For each of 10 crystals of space group I-4m2, the table gives elastic constant C33, maximum zone-centre phonon frequency without LO shift, minimum optical phonon frequency and elastic constant C11. These are SevenNet-l3i5 results obtained with SevenNet.

| crystal | C33 (GPa) | max. phonon at Γ, no LO shift (cm⁻¹) | min. optical phonon at Γ (cm⁻¹) | C11 (GPa) |
|---|---|---|---|---|
| TiSi2SnO8 | 420.58 | 1006.49 | 149 | 374 |
| ZrSi2SnO8 | 409.16 | 968.84 | 137 | 348 |
| HfSi2SnO8 | 418.46 | 968.21 | 133 | 367 |
| ScTaO4 | 194.69 | 657.69 | 109 | 363 |
| Ta2Mo2CN | 284.31 | 642.02 | 97 | 477 |
| TiVO4 | 161.50 | 488.96 | 20 | 155 |
| Al5In2P7 | 107.68 | 417.42 | 55 | 134 |
| GdNiRuSi2 | 201.14 | 369.58 | 102 | 205 |
| ZrSi2Ge3 | 123.41 | 368.76 | 32 | 106 |
| AlCuAg2 | 116.40 | 183.85 | 88 | 106 |

As a tendency, elastic constant C11 is higher in crystals whose elastic constant C33 is higher. Against the tendency: elastic constant C33 418.46 GPa for HfSi2SnO8 and 284.31 GPa for Ta2Mo2CN, elastic constant C11 367 GPa and 477 GPa. The elastic constant C11 of HfSi2SnO8 is thus lower despite its higher elastic constant C33. Down one group, with the other element fixed, the elastic constant C11 does not change in one direction: TiSi2SnO8 374 GPa, ZrSi2SnO8 348 GPa, HfSi2SnO8 367 GPa. The mean elastic constant C11 is 363 GPa among the 3 crystals that contain tin and 221 GPa among the others.